### On the effective electron mass, band gap, volume per atom and density of crystals of space group Amm2 that contain phosphorus

Listed below are the effective electron mass, band gap, volume per atom and density of 6 crystals of space group Amm2 that contain phosphorus, each of them calculated at the r2SCAN level with VASP 6.6.1.

| crystal | electron mass (mₑ) | band gap (eV) | volume per atom (Å³) | density (g/cm³) |
|---|---|---|---|---|
| Li5PS4Cl2 | 1.18 | 3.2 | 18.4 | 2.0 |
| K4Ag2AsP | 0.40 | 1.5 | 28.9 | 3.4 |
| Al8As5P3 | 0.32 | 1.7 | 21.9 | 3.2 |
| Ga2In2AsP3 | 0.09 | 1.0 | 23.5 | 4.7 |
| Ga8As5P3 | 0.08 | 1.4 | 21.8 | 4.9 |
| In8As5P3 | 0.03 | 0.4 | 27.4 | 5.2 |

Of all the crystals listed, In8As5P3 shows the highest density (5.2 g/cm³), while the lowest density belongs to Li5PS4Cl2 (2.0 g/cm³). The band gap and the density tend to run in opposite directions here: a larger band gap usually goes together with a lower density.

The comparison between Ga8As5P3 and Ga2In2AsP3 does not fit this picture. The band gap of Ga8As5P3 is 1.4 eV, larger than the 1.0 eV of Ga2In2AsP3, but the density of Ga8As5P3 is higher, at 4.9 g/cm³ compared with 4.7 g/cm³. Each step down the group in the series Al8As5P3 3.2 g/cm³, Ga8As5P3 4.9 g/cm³, In8As5P3 5.2 g/cm³ brings an increase in the density.